# Antimony-doped crystals, substitution energy and density of states near the Fermi level

For each of 10 antimony-doped crystals, the substitution energy and density of states near the Fermi level were calculated with PBEsol, using VASP 6.6.1, and are entered in the table.

| crystal | crystal structure | defect | substitution energy (eV) | DOS within 0.4 eV of the Fermi level (states/eV per atom) |
|---|---|---|---|---|
| Ca3VAs2C | P-6m2 | Sb-doped, cell of 28 atoms | −1.281 | 0.55 |
| Hf2SnC | P6_3/mmc | Sb-doped, cell of 32 atoms | 0.154 | 0.35 |
| Hf2SiC | Pmn2_1 | Sb-doped, cell of 32 atoms | 0.167 | 0.47 |
| Si4Ge3C | R3m | Sb-doped, +3% biaxial strain in the (111) plane, cell of 32 atoms | 0.714 | 0.15 |
| In2TeC | R3m | Sb-doped, cell of 28 atoms | 0.851 | 0.13 |
| Pt2SiGe | Pmc2_1 | Sb-doped, cell of 32 atoms | 1.055 | 0.27 |
| BaFe2As2 | I4/mmm | Sb-doped, cell of 25 atoms | 1.082 | 0.77 |
| NbWSi3Ge | Pm | Sb-doped, cell of 24 atoms | 1.461 | 0.27 |
| W2Si3Ge | P2/m | Sb-doped, cell of 24 atoms | 1.764 | 0.19 |
| GeFe2O4 | spinel | Sb-doped, cell of 28 atoms | 1.808 | 0.50 |

In this table the substitution energy and the density of states near the Fermi level show no clear relation. Mean density of states near the Fermi level: 0.27 states/eV per atom for the 5 crystals that contain silicon, 0.46 states/eV per atom for the rest.